**Films that contain cadmium: surface energy and band gap**

For 11 films that contain cadmium, the surface energy and band gap were calculated with LDA using VASP, and the results are given below.

```
crystal           crystal structure    film  surface energy (J/m²)  band gap (eV)
CdO(001)                  rock salt  11.6 Å                   0.82          0.000
CdSnO3(0001)                    R-3  14.8 Å                   0.75          1.560
MgZn3CdS5(11-20)                R3m   5.8 Å                   0.62          2.463
CdNiPt2(010)                   C2/m   4.1 Å                   2.15          0.000
CdSnTe2(11-20)                 R-3m   8.6 Å                   0.40          0.000
Cd2TeS(11-20)                  P3m1   6.5 Å                   0.34          1.703
CdHgSeS(11-20)                 P3m1   6.3 Å                   0.37          1.456
Mg4CdO5(010)                   Immm   6.5 Å                   0.95          2.292
Mg2ZnCdO4(11-20)               P3m1   4.9 Å                   1.30          1.839
ZnCdSe2(11-20)                 P3m1   6.1 Å                   0.42          1.901
CdS(001)                  rock salt   8.1 Å                   0.49          0.000
```

From these values, no systematic dependence of the surface energy on the band gap can be identified.